### Computed values of mean nearest-neighbour distance and band gap for crystals that contain oxygen

The table below contains 9 crystals that contain oxygen, together with their mean nearest-neighbour distance and band gap as calculated in VASP with TPSS.

| crystal | structure | mean nearest-neighbour distance (Å) | band gap (eV) |
|---|---|---|---|
| YTiO3 | cubic perovskite | 2.098 | 0.000 |
| LaVO4 | I4_1/amd | 1.860 | 3.052 |
| ZrTiO4 | P-4m2 | 2.004 | 2.407 |
| BaTaNO2 | P4/mmm | 2.228 | 0.387 |
| Ca6GeSnO2 | Fm-3m | 2.590 | 0.000 |
| HfTiSn2O6 | Fm-3m | 2.146 | 1.787 |
| CaO | rock salt | 2.410 | 3.761 |
| WMoO6 | Fm-3m | 1.912 | 0.240 |
| HfGeO4 | Cmmm | 1.957 | 1.621 |

Knowing the band gap of a crystal in this table gives no clear indication of its mean nearest-neighbour distance.